For this exercise I calculated the electron affinity, band gap, mean nearest-neighbour distance and surface energy of 9 films that contain gallium with r2SCAN, running VASP, and collected the results in the table below.

```json
[
  {"crystal": "Ga2InSb3(100)", "crystal structure": "I-4m2", "film": "8.8 Å", "electron affinity (eV)": 4.0, "band gap (eV)": 0.71, "mean nearest-neighbour distance (Å)": 2.68, "surface energy (J/m²)": 0.50},
  {"crystal": "Al2GaSbAs2(100)", "crystal structure": "I-4m2", "film": "6.3 Å", "electron affinity (eV)": 4.9, "band gap (eV)": 0.25, "mean nearest-neighbour distance (Å)": 2.49, "surface energy (J/m²)": 0.75},
  {"crystal": "Ga3In2As5(010)", "crystal structure": "Cm", "film": "6.2 Å", "electron affinity (eV)": 4.6, "band gap (eV)": 0.60, "mean nearest-neighbour distance (Å)": 2.48, "surface energy (J/m²)": 0.67},
  {"crystal": "Al2GaAs3(010)", "crystal structure": "Imm2", "film": "6.1 Å", "electron affinity (eV)": 4.8, "band gap (eV)": 0.64, "mean nearest-neighbour distance (Å)": 2.44, "surface energy (J/m²)": 0.93},
  {"crystal": "Ga3In2As4P(11-20)", "crystal structure": "R3m", "film": "4.1 Å", "electron affinity (eV)": 3.6, "band gap (eV)": 1.94, "mean nearest-neighbour distance (Å)": 2.41, "surface energy (J/m²)": 0.52},
  {"crystal": "Ga2SbP(11-20)", "crystal structure": "P3m1", "film": "8.1 Å", "electron affinity (eV)": 3.9, "band gap (eV)": 1.30, "mean nearest-neighbour distance (Å)": 2.41, "surface energy (J/m²)": 0.45},
  {"crystal": "GaInP2(11-20)", "crystal structure": "R3m", "film": "8.0 Å", "electron affinity (eV)": 3.9, "band gap (eV)": 1.63, "mean nearest-neighbour distance (Å)": 2.39, "surface energy (J/m²)": 0.72},
  {"crystal": "GaN(110)", "crystal structure": "rock salt", "film": "13.4 Å", "electron affinity (eV)": 4.6, "band gap (eV)": 0.30, "mean nearest-neighbour distance (Å)": 2.05, "surface energy (J/m²)": 2.08},
  {"crystal": "Al2GaInN4(010)", "crystal structure": "Cm", "film": "6.5 Å", "electron affinity (eV)": 3.7, "band gap (eV)": 1.95, "mean nearest-neighbour distance (Å)": 1.87, "surface energy (J/m²)": 1.89}
]
```

As a rule, where the electron affinity is larger, the band gap is smaller. Not every pair fits. The band gap of Al2GaAs3(010) is larger than that of GaN(110) (0.64 eV against 0.30 eV), although the electron affinity of Al2GaAs3(010) is larger (4.8 eV against 4.6 eV). Of all entries, Al2GaInN4(010) has the largest band gap, at 1.95 eV, and Al2GaSbAs2(100) the smallest, at 0.25 eV.